Calculations with PBE in GPAW gave the density of states near the Fermi level and surface energy listed here for 10 films with (100) faces.

| crystal | crystal structure | film | DOS within 0.2 eV of the Fermi level (states/eV per atom) | surface energy (J/m²) |
|---|---|---|---|---|
| HfSi(100) | Pnma | 3.5 Å | 0.878 | 2.36 |
| TiAl2(100) | Cmmm | 7.9 Å | 0.779 | 1.74 |
| CoMo2S4(100) | C2/m | 16.9 Å | 0.598 | 2.28 |
| SnSb(100) | P4/mmm | 15.5 Å | 0.534 | 0.34 |
| TaVSe4(100) | Cmmm | 8.7 Å | 0.485 | 0.21 |
| NiIrSi2(100) | Pmn2_1 | 5.2 Å | 0.445 | 1.92 |
| YTaGa6(100) | I4mm | 10.0 Å | 0.443 | 1.03 |
| PdSi(100) | Pnma | 11.2 Å | 0.419 | 1.49 |
| OsB2(100) | Pmmn | 5.8 Å | 0.337 | 2.45 |
| YB4(100) | P4/mbm | 3.5 Å | 0.325 | 2.00 |

At 0.878 states/eV per atom, the density of states near the Fermi level of HfSi(100) is the highest in the table. The lowest is that of YB4(100), at 0.325 states/eV per atom. Within this table, the density of states near the Fermi level does not follow the surface energy in any clear way.